# Calculated mean nearest-neighbour distance, formation energy and density of crystals of space group Pmn2_1

Below, 8 crystals of space group Pmn2_1 are listed together with their mean nearest-neighbour distance, formation energy and density, which were obtained from MACE-MPA-0 calculations in MACE 0.3.16. Unlike the other columns, the mean atomic mass follows directly from the formula.

```
crystal	mean nearest-neighbour distance (Å)	formation energy (eV/atom)	density (g/cm³)	mean atomic mass (u)
ZrTiO4	1.908	-3.30	2.9	33.85
LaTi2AlO6	1.947	-3.01	5.3	35.76
ZnCdO2	2.051	-1.34	6.0	52.45
MnCoTeC	2.085	0.20	7.6	63.37
YScO3	2.183	-3.53	5.0	36.37
CoSbS	2.361	-0.35	6.9	70.92
AlNiPdBi	2.577	-0.36	9.5	100.27
MgZnTe2	2.725	-0.69	4.4	86.22
```

The highest density in the table is found for AlNiPdBi (9.5 g/cm³), the lowest for ZrTiO4 (2.9 g/cm³). Where the density is higher, the formation energy is mostly higher too. Against the trend, a higher density is found for LaTi2AlO6 than for MgZnTe2 (5.3 g/cm³ and 4.4 g/cm³), whereas the formation energy of LaTi2AlO6 is lower: −3.01 eV/atom, compared with −0.69 eV/atom. The 4 crystals that contain oxygen have a mean density of 4.8 g/cm³. For the others, the mean is 7.1 g/cm³.